## Calculated density, lattice parameter a and lattice parameter b of crystals of space group Pmm2 that contain ruthenium

Using CP2K 2026.2 at the PBEsol level, the density, lattice parameter a and lattice parameter b were computed for 13 crystals of space group Pmm2 that contain ruthenium, and the table below reports them. The mean atomic mass is taken from the chemical formula and does not depend on the calculations.

| crystal | mean atomic mass (u) | density (g/cm³) | a (Å) | b (Å) |
|---|---|---|---|---|
| CoRu3 | 91 | 11.901 | 2.6660 | 4.15 |
| CuRu3 | 92 | 11.657 | 2.6927 | 4.22 |
| RhRu3 | 102 | 12.553 | 2.6940 | 4.27 |
| IrRu3 | 124 | 15.133 | 2.7049 | 4.28 |
| PtRu3 | 125 | 15.003 | 2.7189 | 4.31 |
| PtRuW2 | 166 | 18.580 | 2.7646 | 4.45 |
| Ru2AsS | 77 | 8.466 | 2.8917 | 3.56 |
| Al4Ni2IrRu | 65 | 8.499 | 2.9865 | 4.12 |
| Al4NiCuRhRu | 54 | 6.976 | 2.9912 | 4.15 |
| Al4NiRhRu2 | 59 | 7.560 | 3.0147 | 4.14 |
| Ru2AsSe | 89 | 8.955 | 3.0196 | 3.36 |
| Ru2AsTe | 101 | 9.267 | 3.0942 | 3.66 |
| TiNi3Ru3W | 89 | 11.599 | 3.6612 | 3.72 |

For most pairs of crystals in the table, the one whose density is higher also has the larger lattice parameter b. The comparison between Ru2AsTe and Al4NiCuRhRu departs from this pattern, since Ru2AsTe has the higher density, 9.267 g/cm³ against 6.976 g/cm³, while its lattice parameter b is smaller, 3.66 Å against 4.15 Å.

Another case that does not follow the tendency involves Ru2AsSe and Al4NiRhRu2. The density of Ru2AsSe is higher (8.955 g/cm³ against 7.560 g/cm³), but its lattice parameter b of 3.36 Å is smaller than that of Al4NiRhRu2, which is 4.14 Å. Looking at the lattice parameter b column, PtRuW2 stands at the top with 4.45 Å, whereas Ru2AsSe, at 3.36 Å, has the smallest lattice parameter b of the table. The series CoRu3 4.15 Å, RhRu3 4.27 Å, IrRu3 4.28 Å differs in a single element that descends one group, and along it the lattice parameter b goes up each time.